### Computed minimum optical phonon frequency and density for crystals that contain zirconium

Using SevenNet 0.13.0 with SevenNet-l3i5, the minimum optical phonon frequency and density were computed for 12 crystals that contain zirconium. The table below summarises the results.

| crystal | min. optical phonon at Γ (cm⁻¹) | density (g/cm³) |
|---|---|---|
| ZrS2 (fluorite) | 186.7 | 4.1 |
| CaZrAl2O6 (R32) | -186.2 | 4.6 |
| ZrAl (P4/mmm) | 238.2 | 5.1 |
| SrZrTi2O6 (P4/mmm) | -250.0 | 5.2 |
| ZrNbO4 (P2_12_12) | -134.0 | 5.4 |
| ZrZnO3 (R3c) | 60.3 | 5.6 |
| Sr2ZrSnO6 (Amm2) | 13.8 | 5.6 |
| Zr3GeO8 (Amm2) | 48.8 | 5.7 |
| ZrHfNb2O8 (P422) | 63.3 | 7.1 |
| ZrHf3Si8 (C222) | 78.6 | 7.3 |
| SrZrCo4Ge4 (C2/m) | 84.6 | 7.4 |
| ZrHfIn2Si2 (P-3m1) | -77.8 | 7.6 |

No crystal in the table exceeded ZrHfIn2Si2 in density (7.6 g/cm³), and none fell below ZrS2 (4.1 g/cm³). The density and the minimum optical phonon frequency did not appear to be related in any clear way for these crystals. Averaged over the 3 crystals that contain hafnium, the density was 7.3 g/cm³, and over the remaining ones 5.4 g/cm³.

Negative entries in the phonon table marked imaginary frequencies. Where one appeared, the structure was not stable in the form that had been computed.